# Calculated bulk modulus, elastic constant C11, minimum direct gap and shear modulus for crystals that contain germanium

This table collects calculated bulk modulus, elastic constant C11, minimum direct gap and shear modulus for 6 crystals that contain germanium. The method throughout is HISS, and the program is the unnamed code.

```
crystal    structure  bulk modulus (GPa)  C11 (GPa)  minimum direct gap (eV)  shear modulus (GPa)
TiMnIrGe       F-43m                 253      431.7                    2.713               152.04
HfMnIrGe       F-43m                 229      377.2                    1.469               127.04
ZrMnIrGe       F-43m                 220      363.1                    2.196               118.41
SiGeSn2O8      I-4m2                 246      427.2                    5.173                92.66
Ti2SiGeO8      I-4m2                 266      408.0                    5.347                90.33
Ca6SiGeO2     P4/mmm                  66      143.6                    0.702                57.84
```

Broadly, the minimum direct gap follows the bulk modulus: a higher bulk modulus mostly goes with a larger minimum direct gap. Compare TiMnIrGe with SiGeSn2O8: the bulk modulus of TiMnIrGe is higher (253 GPa against 246 GPa), while its minimum direct gap is smaller (2.713 eV against 5.173 eV). This runs against the tendency. Averaged over the 3 crystals that contain oxygen, the minimum direct gap is 3.741 eV, compared with 2.126 eV for the rest. Among these crystals the minimum direct gap is largest for Ti2SiGeO8 and smallest for Ca6SiGeO2, with values of 5.347 eV and 0.702 eV. The minimum direct gap falls at every step along TiMnIrGe 2.713 eV, ZrMnIrGe 2.196 eV, HfMnIrGe 1.469 eV. In this series one element is replaced by the next one down its group, and nothing else changes.